# Volume per atom, lattice parameter c and band gap of crystals of space group I-42m that contain sulfur

This brief covers 6 crystals of space group I-42m that contain sulfur. Their volume per atom, lattice parameter c and band gap were calculated with PBEsol, run in CP2K 2026.2.

```
crystal,volume per atom (Å³),c (Å),band gap (eV)
Li2CoSnS4,20.6,11.3282,0.313
ZrHf2TiS8,19.6,12.7049,0.556
CoAg2SnS4,22.0,11.6007,0.000
Rb3NbS4,40.0,12.9973,2.404
Zr3TiS8,19.9,12.6941,0.505
Cu3SbS4,19.4,10.6988,0.000
```

As a tendency, a larger lattice parameter c goes with a larger band gap. CoAg2SnS4 and Li2CoSnS4 run against this: CoAg2SnS4 has the larger lattice parameter c (11.6007 Å against 11.3282 Å), yet its band gap is smaller, 0.000 eV against 0.313 eV.

PBEsol tends to give band gaps below the measured values.